### Crystals of space group Amm2 that contain nitrogen: Drude plasma energy, product of resistivity and mean free path and formation energy

Listed are 13 crystals of space group Amm2 that contain nitrogen with their Drude plasma energy, product of resistivity and mean free path and formation energy, all computed at the r2SCAN level in the unnamed code.

| crystal | Drude plasma energy (eV) | resistivity × mean free path (×10⁻¹⁶ Ω m²) | formation energy (eV/atom) |
|---|---|---|---|
| ZrTiW2N2 | 4.20 | 11.312 | -0.72 |
| ZrNbW2N2 | 3.90 | 11.948 | -0.61 |
| VW2CN2 | 4.34 | 12.224 | -0.50 |
| NbW2CN2 | 4.38 | 12.570 | -0.50 |
| TaW2CN2 | 4.31 | 12.809 | -0.50 |
| Ta2WN3 | 4.27 | 13.030 | -0.94 |
| ZrVW2N2 | 3.68 | 13.110 | -0.58 |
| ZrTi2WN2 | 3.66 | 13.761 | -1.10 |
| ZrTi3N2 | 3.64 | 14.317 | -1.41 |
| ZrHfTi2N2 | 3.69 | 14.828 | -1.40 |
| ZrHf2TiN2 | 3.82 | 15.431 | -1.36 |
| Ta3CN2 | 3.74 | 20.142 | -1.04 |
| Nb3CN2 | 3.49 | 20.856 | -1.01 |

Drude plasma energy and formation energy tend to rise together: a higher Drude plasma energy mostly means a higher formation energy. Against this, ZrHfTi2N2 has a higher Drude plasma energy than Nb3CN2 (3.69 eV against 3.49 eV) but a lower formation energy (-1.40 eV/atom against -1.01 eV/atom). Of the crystals, 8 contain tungsten. Their mean formation energy is -0.68 eV/atom, against -1.24 eV/atom for the rest.